We calculated the shear modulus, elastic constant C11, elastic constant C12 and longitudinal speed of sound of 8 crystals of space group Pm-3m that contain arsenic with PBEsol, using Quantum ESPRESSO 7.5. The results are collected in the table.

```
crystal,shear modulus (GPa),C11 (GPa),C12 (GPa),longitudinal speed of sound (km/s)
Ca3AsBr3,24.53,90.54,11.66,4.4
Mg3GaAs,15.03,81.41,17.49,4.5
Sr3AsCl3,22.36,86.22,9.59,4.4
Ca3AsI3,20.63,79.50,10.17,3.8
Sr3AsBr3,20.20,80.66,8.53,3.8
Sr3BiAs,20.79,83.66,4.47,3.5
As,41.42,194.19,32.91,4.7
Ca3AsCl3,27.29,98.24,12.63,5.3
```

The shear modulus ranges from 15.03 GPa for Mg3GaAs to 41.42 GPa for As. As a rule, the shear modulus is higher where the elastic constant C11 is higher, though the rule is not strict. The tendency does not hold for Mg3GaAs and Ca3AsI3. With 81.41 GPa against 79.50 GPa, Mg3GaAs has the higher elastic constant C11, but with 15.03 GPa against 20.63 GPa, its shear modulus is lower. The series Ca3AsCl3 27.29 GPa, Ca3AsBr3 24.53 GPa, Ca3AsI3 20.63 GPa replaces one element by the next heavier member of its group each time. The shear modulus drops with every replacement.